### Computed mean nearest-neighbour distance, formation energy and density of selected crystals that contain gallium

For 10 crystals that contain gallium, the table lists mean nearest-neighbour distance, formation energy and density as calculated at the optB88-vdW level in CP2K.

```
crystal     structure  mean nearest-neighbour distance (Å)  formation energy (eV/atom)  density (g/cm³)
Ga2Pt6Ge          P-6                               2.5230                     -0.3447            15.94
MgGaAgPt        F-43m                               2.7974                     -0.2935             9.78
LaGaPd2Sb        Pma2                               2.7121                     -0.8039             8.16
GaAuTeS          Fmmm                               2.7613                     -0.0023             7.47
GaIn5SbAs5       P3m1                               2.6598                     -0.2048             5.25
AlGaSe3          Imma                               2.4820                     -0.5276             4.89
AlGaIn2As4         Pm                               2.5424                     -0.3303             4.85
AlGa4SbAs4         Cm                               2.5148                     -0.3400             4.80
GaInS2         P6_3mc                               2.4692                     -0.7212             4.18
AlGaS3           Imma                               2.3205                     -0.8839             3.44
```

I see a general tendency for mean nearest-neighbour distance and density to increase together. The tendency does not hold for GaAuTeS and Ga2Pt6Ge. Although GaAuTeS has the larger mean nearest-neighbour distance, 2.7613 Å compared with 2.5230 Å, its density of 7.47 g/cm³ is lower than the 15.94 g/cm³ of Ga2Pt6Ge. The mean nearest-neighbour distance ranges from 2.3205 Å for AlGaS3 to 2.7974 Å for MgGaAgPt. With mean nearest-neighbour distance values of 2.5230 Å and 2.5148 Å, Ga2Pt6Ge and AlGa4SbAs4 are almost equal in this respect, yet their density differs clearly: 15.94 g/cm³ against 4.80 g/cm³.